### Crystals of space group C2 and their calculated volume per atom and density

Calculations with PET-MAD-S 1.6+D3(BJ) in UPET supply the volume per atom and density of the 17 crystals of space group C2 shown below. The column of mean atomic mass is derived from the chemical formulae rather than from the calculations.

```
crystal        volume per atom (Å³)  mean atomic mass (u)  density (g/cm³)
Sc2Al2GaInN6                 10.115                 34.37             5.64
Hf2SiGe3N8                   11.265                 51.07             7.53
Si3Sn3N8                     11.979                 39.46             5.47
Ga3In2N5                     12.794                 50.88             6.60
MgZn3Hg2O6                   13.351                 59.80             7.44
W2MoSi4Ge2                   13.580                 80.14             9.80
W2MoSi3Ge3                   13.850                 85.09            10.20
TiSi2O6                      13.924                 22.23             2.65
Ta3NbAs3P                    16.699                111.44            11.08
Ga3In2P5                     21.944                 59.37             4.49
ZnCd2S3                      22.873                 64.40             4.68
Zn2GePbAs4                   24.108                 88.78             6.12
Ga3In2As5                    24.546                 81.34             5.50
AlGaIn4Sb2As4                28.130                 91.60             5.41
CdCuAgGeTe4                  29.856                108.36             6.03
ZnCd2Te3                     32.164                112.17             5.79
Mg2Cd3HgTe6                  34.051                112.67             5.49
```

A tendency is apparent: the mean atomic mass is mostly higher in those crystals where the volume per atom is larger. Compare TiSi2O6 and Hf2SiGe3N8: the volume per atom is larger for TiSi2O6 (13.924 Å³ against 11.265 Å³), whereas the mean atomic mass of TiSi2O6 is lower (22.23 u against 51.07 u). This does not follow the tendency.

Another departure concerns Ga3In2As5 and Ta3NbAs3P. Although Ga3In2As5 possesses the larger volume per atom of the two, 24.546 Å³ as opposed to 16.699 Å³, its mean atomic mass of 81.34 u is lower than that of Ta3NbAs3P, which is 111.44 u. Down one group of the periodic table, with all other elements unchanged, the volume per atom rises steadily: Ga3In2N5 12.794 Å³, Ga3In2P5 21.944 Å³, Ga3In2As5 24.546 Å³.